### Calculated values of volume per atom, formation energy, density and effective electron mass for crystals of space group Cmcm

Using the unnamed code, we computed the volume per atom, formation energy, density and effective electron mass of 16 crystals of space group Cmcm at the PBEsol level. The results are listed in the table. Calculations of this kind do not show whether all of these crystals can be made, and some of them exist only on paper.

```
crystal,volume per atom (Å³),formation energy (eV/atom),density (g/cm³),electron mass (mₑ)
TiAl2O5,10.2,-3.0897,3.71,2.5
Hf3N2O3,13.8,-2.7582,9.19,0.9
SrMgO2,13.8,-2.6753,4.33,0.4
BaMgSO,19.8,-2.2682,4.39,0.5
SrZnO2,13.6,-2.1527,5.66,0.3
BiPO4,13.3,-2.0074,6.31,0.5
ScBiSeO2,16.6,-1.9566,7.29,0.5
SrZnSO,17.1,-1.8460,4.88,0.2
CaSeO4,13.9,-1.7257,3.65,0.6
CsY2CuS4,23.3,-1.7168,4.47,0.7
BaCdSO,21.0,-1.6527,5.90,0.2
SrTe2O6,14.1,-1.5462,5.76,1.1
ThCdSe3,25.0,-1.2430,7.72,0.2
Ge3N2O3,10.7,-0.8989,5.68,0.2
Cs2PbS3,34.5,-0.7521,4.56,0.8
KAuS,26.9,-0.7328,5.52,0.4
```

Among the crystals considered, Hf3N2O3 has the highest density (9.19 g/cm³), whereas CaSeO4 has the lowest density (3.65 g/cm³). No systematic correlation between the effective electron mass and the density is apparent in these data.